# Band gap, elastic constant C44 and bulk modulus of crystals of space group P3m1

Below are 10 crystals of space group P3m1 with their band gap, elastic constant C44 and bulk modulus. All values were calculated with PBEsol using Quantum ESPRESSO 7.5.

| crystal | band gap (eV) | C44 (GPa) | bulk modulus (GPa) |
|---|---|---|---|
| Cd4TeS3 | 0.000 | 12.9 | 54.1 |
| Zn2BeSeS2 | 1.940 | 31.8 | 77.9 |
| Hg3TeS2 | 0.000 | 10.9 | 51.2 |
| ZnCd3Te4 | 0.640 | 12.6 | 43.1 |
| TiAlCu | 0.000 | 44.3 | 117.3 |
| ScGa2InO6 | 2.006 | 75.9 | 179.1 |
| Cd2SiGeN4 | 0.000 | 44.0 | 138.7 |
| InB2AsP2 | 0.000 | 28.8 | 95.5 |
| Zn4Te2SeS | 0.406 | 21.1 | 57.0 |
| MgCdHgSe3 | 0.176 | 12.6 | 50.0 |

- Of all entries, ScGa2InO6 has the highest elastic constant C44, at 75.9 GPa, and Hg3TeS2 the lowest, at 10.9 GPa.
- Where the elastic constant C44 is higher, the bulk modulus is mostly higher too.
- Compare ZnCd3Te4 with Hg3TeS2: elastic constant C44 12.6 GPa against 10.9 GPa, bulk modulus 43.1 GPa against 51.2 GPa. The elastic constant C44 of ZnCd3Te4 is higher, yet its bulk modulus is lower.

Remark: PBEsol usually underestimates band gaps compared with measurement.